This page collects calculated values of transverse speed of sound, volume per atom and longitudinal speed of sound for 9 crystals of space group Amm2 that contain nitrogen. All calculations were carried out in SevenNet 0.13.0 with SevenNet-0.

<table>
<tr><th>crystal</th><th>transverse speed of sound (km/s)</th><th>volume per atom (Å³)</th><th>longitudinal speed of sound (km/s)</th></tr>
<tr><td>Hf5TaN6</td><td>2.8</td><td>11.5</td><td>5.67</td></tr>
<tr><td>Nb4Cr4CN3</td><td>2.9</td><td>11.4</td><td>6.84</td></tr>
<tr><td>Ta2WN3</td><td>2.9</td><td>10.8</td><td>5.79</td></tr>
<tr><td>Ta2VN3</td><td>3.3</td><td>10.4</td><td>6.37</td></tr>
<tr><td>Ta2Nb3C2N3</td><td>3.5</td><td>11.3</td><td>6.62</td></tr>
<tr><td>Ta2NbN3</td><td>3.5</td><td>11.0</td><td>6.54</td></tr>
<tr><td>Ta2NbVN4</td><td>3.5</td><td>10.6</td><td>6.88</td></tr>
<tr><td>TiTa2N3</td><td>3.6</td><td>10.7</td><td>6.65</td></tr>
<tr><td>Nb3Mo2CN4</td><td>3.9</td><td>10.9</td><td>7.53</td></tr>
</table>

Taken as a whole, the entries with a higher longitudinal speed of sound also show a higher transverse speed of sound in most cases. Nb4Cr4CN3 and Ta2NbN3 run counter to this tendency. Nb4Cr4CN3 has the higher longitudinal speed of sound of the two, 6.84 km/s against 6.54 km/s, but a lower transverse speed of sound, 2.9 km/s against 3.5 km/s. For the 5 entries that contain niobium, the longitudinal speed of sound averages 6.88 km/s. The corresponding mean for the other entries is 6.12 km/s.